The table lists the density and mean nearest-neighbour distance of 6 crystals that contain iridium, calculated with SevenNet-0 in SevenNet 0.13.0. The mean atomic masses listed are formula-based values, not calculation results.

```
crystal             density (g/cm³)  mean nearest-neighbour distance (Å)  mean atomic mass (u)
IrSb3 (Im-3)                    8.9                                 2.65                139.38
In2Ir (Fddd)                   11.3                                 2.75                140.62
Co3Ir (P-6m2)                  12.6                                 2.51                 92.25
ZrIr (CsCl type)               12.9                                 2.87                141.72
IrMo (R-3m)                    15.8                                 2.76                144.09
ScIr3 (Cu3Au type)             16.7                                 2.79                155.40
```

The data show a general trend of mean nearest-neighbour distance rising with mean atomic mass. Compared with ZrIr, IrMo has a higher mean atomic mass (144.09 u against 141.72 u), while its mean nearest-neighbour distance is smaller (2.76 Å against 2.87 Å). The mean nearest-neighbour distance of ZrIr, 2.87 Å, is the maximum of the set. The minimum, 2.51 Å, belongs to Co3Ir.